Each row of the table is one of 6 sheets that contain iodine, and the columns give the electron affinity, ionisation energy and band gap. All values come from calculations with r2SCAN+D3(BJ), run in VASP 6.6.1. Before these calculations, all structures were relaxed with a different method, PBE+D3(BJ).

| crystal | form | electron affinity (eV) | ionisation energy (eV) | band gap (eV) |
|---|---|---|---|---|
| CdGeI6 | 3 layers | 6.05 | 6.26 | 0.20 |
| NdIO | single layer | 4.87 | 6.51 | 1.64 |
| BiSbI6 | 2 layers | 3.87 | 6.35 | 2.49 |
| SnPb3I8 | 2 layers | 3.67 | 6.17 | 2.49 |
| PbI2 | 2 layers | 3.65 | 6.52 | 2.87 |
| MgI2 | 2 layers | 2.46 | 6.65 | 4.20 |

The electron affinity ranges from 2.46 eV for MgI2 to 6.05 eV for CdGeI6. As a general tendency, the band gap is smaller where the electron affinity is larger.